Values of band gap, effective hole mass and effective electron mass for 12 crystals of three elements follow. They were calculated with LAK in VASP. The structures used here were relaxed with LDA in advance. The mean atomic mass column comes from the formula alone.

```
crystal   structure  mean atomic mass (u)  band gap (eV)  hole mass (mₑ)  electron mass (mₑ)
Zn5HgTe6       P3m1                107.76            1.3           0.300                0.12
Zn5HgSe6       P3m1                 83.44            1.3           0.445                0.15
Zn5HgS6        P3m1                 59.99            1.9           0.668                0.27
IrSbS        Pmn2_1                115.35            1.0           0.475                0.53
Hf3Ge3N8         C2                 61.82            2.4           1.018                0.59
Zn2TeSe        P3m1                 84.33            1.4           0.306                0.17
Si4SnC5         R3m                 29.11            1.8           0.625                0.41
Lu2CdS4      spinel                 84.37            1.9           0.519                0.28
Si5GeN8          Pm                 23.22            5.1           1.103                0.45
Ga4InAs5        R3m                 76.83            1.1           0.204                0.08
Ga7InSb8       P3m1                 98.56            0.3           0.152                0.13
K4BrCl3        Pmmm                 42.83            5.8           1.017                0.38
```

In most cases a crystal with a larger effective hole mass also has a larger band gap. Compared with Zn5HgTe6, IrSbS has the larger effective hole mass (0.475 mₑ against 0.300 mₑ), yet its band gap of 1.0 eV is smaller than the 1.3 eV of Zn5HgTe6.